### Films that contain copper: band gap, ionisation energy and surface energy

We look at 6 films that contain copper. The table gives their band gap, ionisation energy and surface energy. The values were calculated in the unnamed plane-wave code with r2SCAN+D3(BJ).

```
crystal           crystal structure    film  band gap (eV)  ionisation energy (eV)  surface energy (J/m²)
ScInCu2O4(11-20)              P-3m1   8.1 Å          0.750                     4.3                    1.3
ScGaCu2O4(11-20)              P-3m1   7.7 Å          1.246                     4.3                    1.3
AlCuO2(10-10)              P6_3/mmc   9.9 Å          1.747                     4.8                    1.4
LiCuS(11-20)               P6_3/mmc   7.8 Å          2.546                     5.6                    0.8
CuScO2(11-20)              P6_3/mmc   8.1 Å          2.450                     4.2                    1.4
InCuSe2(110)                  I-42d  10.2 Å          0.813                     5.1                    0.6
```

Of all the crystals, LiCuS(11-20) has the largest band gap. It is 2.546 eV. At the other end stands ScInCu2O4(11-20), with 0.750 eV. Sort the crystals by surface energy. The band gap then rises and falls without a clear trend.